Below are 12 sheets that contain selenium. Their energy above the bulk and mean nearest-neighbour distance were computed at the SevenNet-0+D3(BJ) level with SevenNet.

| crystal | form | energy above the bulk (J/m²) | mean nearest-neighbour distance (Å) |
|---|---|---|---|
| InSb3Te5Se | single layer | 0.419 | 2.9546 |
| Sb2Te2Se | 2 layers | 0.518 | 2.9539 |
| HgSnSe2 | 3 layers | 0.410 | 2.7009 |
| ZrHf3Se8 | single layer | 0.462 | 2.6760 |
| SnSeS | 3 layers | 0.335 | 2.6434 |
| MoTeSe | 5 layers | 0.581 | 2.6032 |
| HfSnSe2S2 | single layer | 0.347 | 2.5925 |
| ZnSnSe2 | 2 layers | 0.349 | 2.5604 |
| MoSe2 | 2 layers | 0.541 | 2.5333 |
| GaIn3Se2S2 | single layer | 0.280 | 2.5054 |
| As2Se3 | 2 layers | 0.450 | 2.4860 |
| Mo2Se3S | single layer | 0.501 | 2.4708 |

The highest energy above the bulk in the table belongs to MoTeSe, at 0.581 J/m². The lowest belongs to GaIn3Se2S2, at 0.280 J/m². Does the mean nearest-neighbour distance follow the energy above the bulk? For these crystals, no clear pattern emerges. Of the crystals in the table, 3 contain molybdenum. Their average energy above the bulk is 0.541 J/m². For the remaining crystals the average is 0.397 J/m².